# Elastic constant C13 and elastic constant C12 of crystals that contain zinc

Calculations with SevenNet-0 in SevenNet 0.13.0 gave the elastic constant C13 and elastic constant C12 of 11 crystals that contain zinc, which are listed in the table.

```
crystal	structure	C13 (GPa)	C12 (GPa)
Zn3Pt2	P6_3/mmc	106.8	95
Zn2Al3GaO8	R-3m	105.6	124
Zn2CuO3	P3m1	96.6	121
Mg4ZnCdO6	P-3m1	92.7	103
ZnInNiP	P3m1	45.1	54
ZnS	wurtzite	42.9	54
MgZnTe2	P4/mmm	41.4	46
ZnSnBi2O6	R3	40.4	103
Zn2TeS	P3m1	35.8	45
ZnBe2Cd2Te5	R3m	30.7	34
ZnNiTe2	R3m	30.3	38
```

A higher elastic constant C12 tended to go with a higher elastic constant C13 in this table. ZnSnBi2O6 and ZnInNiP did not fit this. The elastic constant C12 of ZnSnBi2O6 was higher (103 GPa against 54 GPa), but its elastic constant C13, 40.4 GPa, was lower than the 45.1 GPa of ZnInNiP. Whether every crystal in this data set can be made was not shown by these calculations. Some are known only on paper.